### Computed minimum direct gaps for crystals that contain antimony

In FLEUR, with PW91, the minimum direct gaps were calculated for 7 crystals that contain antimony, and the table reports the results. Relaxation of the crystal structures had been done beforehand with PBEsol. The mean atomic mass is not a calculated result but follows from the formula.

| crystal | structure | minimum direct gap (eV) | mean atomic mass (u) |
|---|---|---|---|
| BaSb2O6 | P-31m | 3.3 | 53.0 |
| BSb | zinc blende | 2.6 | 66.3 |
| BaMg2Sb2 | P-3m1 | 1.6 | 85.9 |
| AlSb | zinc blende | 1.5 | 74.4 |
| Al4SbAs2P | Pmm2 | 1.0 | 51.3 |
| InAlSb2 | P3m1 | 0.4 | 96.3 |
| Ca3SbN | Pm-3m | 0.4 | 51.2 |

Of the entries, 3 contain aluminium, and their mean minimum direct gap is 1.0 eV, compared with 2.0 eV for the remaining crystals. Between the mean atomic mass and the minimum direct gap, no clear relation can be seen in these results.